### Formation energy, density and mean nearest-neighbour distance of crystals that contain gallium

The formation energy, density and mean nearest-neighbour distance of 19 crystals that contain gallium were calculated with PET-MAD-S 1.6 in UPET, and the results are collected in the following table. No calculation is needed for the mean atomic mass, which follows from the composition given by the formula.

```
crystal      structure  mean atomic mass (u)  formation energy (eV/atom)  density (g/cm³)  mean nearest-neighbour distance (Å)
Ga3InTe4         I-42m                104.30                      -0.265             5.76                               2.8727
AlGa2In2Sb5        R3m                100.49                      -0.223             5.30                               2.7049
Ga3In2Sb5         Imm2                104.76                      -0.224             5.57                               2.6923
AlGa3In2Sb6         Cm                 99.70                      -0.214             5.34                               2.6883
AlGa2InSb4          Pm                 96.04                      -0.219             5.22                               2.6798
Ga3InSb4           R3m                101.38                      -0.220             5.53                               2.6742
GaInBiP           P3m1                106.12                      -0.041             6.13                               2.6012
GaIn3Sb3N         Pmm2                 99.18                       0.064             5.98                               2.5656
Ga2InSbAs2        P3m1                 87.64                      -0.283             5.46                               2.5450
GaSb2AsP2        I-4m2                 75.02                       0.205             4.73                               2.5439
Al3Ga2InAs6         Cm                 65.40                      -0.508             4.58                               2.4652
AlGa5As6            R3                 68.76                      -0.459             5.00                               2.4549
AlGa2As2N        I-4m2                 55.05                      -0.294             4.95                               2.2468
LuGaN2            R-3m                 68.18                      -1.106            10.05                               2.2184
ScGaInN3          I4mm                 45.25                      -0.725             6.71                               2.1096
Sc2GaN3             Pm                 33.61                      -1.422             4.16                               2.0179
YAl2Ga4InN8         Cm                 40.54                      -0.888             5.46                               1.9516
AlGa5N6           P31m                 38.30                      -0.838             5.67                               1.9214
AlGa3B2N6           Cm                 28.48                      -0.776             5.10                               1.6986
```

No crystal in the table exceeds the formation energy of GaSb2AsP2 (0.205 eV/atom), and none falls below that of Sc2GaN3 (-1.422 eV/atom). Formation energy and mean atomic mass are positively correlated in this set: crystals whose formation energy is higher mostly have a higher mean atomic mass. The trend does not hold for GaSb2AsP2 and Ga3InTe4. Although the formation energy of GaSb2AsP2, 0.205 eV/atom, is higher than that of Ga3InTe4, -0.265 eV/atom, the mean atomic mass of GaSb2AsP2 (75.02 u) is lower than that of Ga3InTe4 (104.30 u).